## Films that contain gallium: electron affinity and minimum direct gap

The data set covers 14 films that contain gallium. Their electron affinity and minimum direct gap are computed values, from PBE+D4 calculations run in CP2K. The calculations use structures previously relaxed with a different method, PBEsol.

| crystal | crystal structure | film | electron affinity (eV) | minimum direct gap (eV) |
|---|---|---|---|---|
| BaGa2As2(010) | P2_1/c | 19.7 Å | 2.7 | 0.87 |
| GaAlN2(11-20) | P3m1 | 7.9 Å | 3.5 | 2.19 |
| GaInSb2(11-20) | R3m | 4.5 Å | 3.7 | 1.32 |
| GaN(10-10) | wurtzite | 5.5 Å | 3.8 | 2.00 |
| GaP(110) | zinc blende | 3.8 Å | 3.8 | 2.07 |
| GaB2As3(110) | Cmc2_1 | 16.1 Å | 3.8 | 1.28 |
| AlGa3Sb4(010) | Cm | 10.8 Å | 4.0 | 0.58 |
| GaInAs2(100) | – | 12 Å, As at the surface | 4.0 | 0.93 |
| AlGa4As5(100) | I-4 | 13.5 Å | 4.1 | 0.92 |
| Ga3In3As5P(100) | – | 12 Å, P at the surface | 4.2 | 0.95 |
| GaIn2As2N(100) | Imm2 | 5.8 Å | 4.2 | 0.86 |
| Ga2PN(11-20) | R3m | 7.0 Å | 4.2 | 1.09 |
| GaBP2(11-20) | P3m1 | 3.5 Å | 4.4 | 1.35 |
| Ga2O3(100) | C2/m | 11.9 Å | 4.8 | 2.26 |

Within this table, electron affinity and minimum direct gap show no clear relationship. The 6 crystals that contain arsenic have a mean minimum direct gap of 0.97 eV. For the remaining entries the mean is 1.61 eV. Of the crystals listed, AlGa3Sb4(010) has the smallest minimum direct gap (0.58 eV) and Ga2O3(100) the largest (2.26 eV).